The following table gives calculated values of surface energy, electron affinity, mean nearest-neighbour distance and minimum direct gap for 6 films with (010) faces. All values were obtained with r2SCAN in the unnamed code.

| crystal | crystal structure | film | surface energy (J/m²) | electron affinity (eV) | mean nearest-neighbour distance (Å) | minimum direct gap (eV) |
|---|---|---|---|---|---|---|
| Ag2GeTeS2(010) | Imm2 | 11.9 Å | 0.267 | 4.6 | 2.369 | 0.5 |
| InCdAgSe3(010) | Cm | 4.3 Å | 0.292 | 3.9 | 2.548 | 1.8 |
| GaAlP2(010) | Pmc2_1 | 20.0 Å | 0.940 | 3.7 | 2.342 | 1.9 |
| MgHgS2(010) | Cm | 10.3 Å | 0.454 | 4.2 | 2.437 | 2.1 |
| ScAlN2(010) | Pna2_1 | 6.8 Å | 1.890 | 1.8 | 1.883 | 3.0 |
| ZrO2(010) | Pca2_1 | 10.2 Å | 1.910 | 3.5 | 2.066 | 3.9 |

Within this set, the largest minimum direct gap belongs to ZrO2(010) (3.9 eV), while the smallest minimum direct gap is found for Ag2GeTeS2(010) (0.5 eV). As a rule, though with some exceptions, the crystals with a larger minimum direct gap are also those with a higher surface energy. MgHgS2(010) departs from this tendency. Its minimum direct gap is larger than that of GaAlP2(010) (2.1 eV against 1.9 eV), yet its surface energy is lower (0.454 J/m² against 0.940 J/m²).